**Table of formation energy, mean nearest-neighbour distance and band gap for crystals that contain sulfur**

The table lists the formation energy, mean nearest-neighbour distance and band gap of 19 crystals that contain sulfur. All values come from calculations with PBE in VASP.

```
crystal	formation energy (eV/atom)	mean nearest-neighbour distance (Å)	band gap (eV)
CaMgS2 (R-3m)	-1.7665	2.699	2.76
LaInS3 (P3m1)	-1.2184	2.726	1.39
Ba2TaPS6 (R-3)	-1.0928	2.596	0.60
Zn4CdSeS4 (R3m)	-0.7195	2.395	0.69
Zn3HgSe2S2 (Pmm2)	-0.5863	2.429	0.58
CdPb5Se2S4 (C2/m)	-0.5265	2.870	0.84
Nb3SnS8 (P-4m2)	-0.5190	2.497	0.00
CdPb2S3 (P-3m1)	-0.5167	2.887	0.83
Cd2PbSeS2 (P3m1)	-0.5162	2.649	1.20
ZnSn2SeS2 (P3m1)	-0.4240	2.559	1.29
Sn3PbS4 (Pm-3m)	-0.4233	2.945	0.00
Zn2CdHg3S6 (P3m1)	-0.4011	2.470	0.21
GaInS2 (P4/mmm)	-0.3745	2.742	0.00
CdPb3Te2S2 (P4/mmm)	-0.3574	3.083	0.00
InTlCu2Se2S2 (C2)	-0.3422	2.418	0.00
ZnGeS2 (R-3m)	-0.3368	2.612	0.00
In2CuSbS2 (I-4m2)	-0.2686	2.523	0.00
AgOsS3 (R3c)	0.0641	2.352	0.00
CdHgC2S6 (R-3)	0.1331	1.920	0.28
```

The table shows a tendency for the formation energy to be lower when the band gap is larger. One exception involves CdHgC2S6 and Nb3SnS8. The band gap of CdHgC2S6 (0.28 eV) exceeds that of Nb3SnS8 (0.00 eV), while its formation energy (0.1331 eV/atom) is higher than that of Nb3SnS8 (-0.5190 eV/atom). Of all entries, CdHgC2S6 has the highest formation energy (0.1331 eV/atom) and CaMgS2 the lowest formation energy (-1.7665 eV/atom).